## Calculated mean nearest-neighbour distance and surface energy of films with (001) faces

We report the calculated mean nearest-neighbour distance and surface energy of 17 films with (001) faces. All values come from EAM runs in LAMMPS 22 Jul 2025.

```
crystal       crystal structure    film  mean nearest-neighbour distance (Å)  surface energy (J/m²)
Al2CoNi(001)               P2_1  13.7 Å                               2.3876                   2.63
Fe2Ni3(001)                Immm  19.0 Å                               2.4824                   1.96
Cu(001)                     fcc   7.1 Å                               2.5390                   1.29
CuAg(001)                P4/nmm   7.2 Å                               2.5971                   0.94
Pt(001)                     fcc   3.9 Å                               2.6044                   1.59
ReW2(001)                  Fmmm  19.8 Å                               2.6782                   2.50
Pd(001)                     fcc   7.7 Å                               2.6909                   1.36
Pd3Pt2(001)                Immm  13.9 Å                               2.6942                   1.76
WMo2(001)                  Cmcm   6.7 Å                               2.7126                   2.32
W2Mo(001)                I4/mmm  14.2 Å                               2.7275                   3.21
TaW6(001)                  C2/m  21.0 Å                               2.7299                   3.02
TaW2(001)                  Fmmm  20.2 Å                               2.7548                   2.52
Ta6Mo(001)                 C2/m   7.2 Å                               2.7594                   2.43
Al3Ag(001)                 C2/m   9.6 Å                               2.8131                   1.03
Nb(001)                     bcc  19.6 Å                               2.8138                   2.36
Ag3Au(001)                 Pmmn  14.9 Å                               2.8273                   1.03
Ta(001)                     bcc  13.3 Å                               2.8403                   2.28
```

No consistent trend connects the surface energy with the mean nearest-neighbour distance here. The highest surface energy belongs to W2Mo(001) (3.21 J/m²), the lowest to CuAg(001) (0.94 J/m²).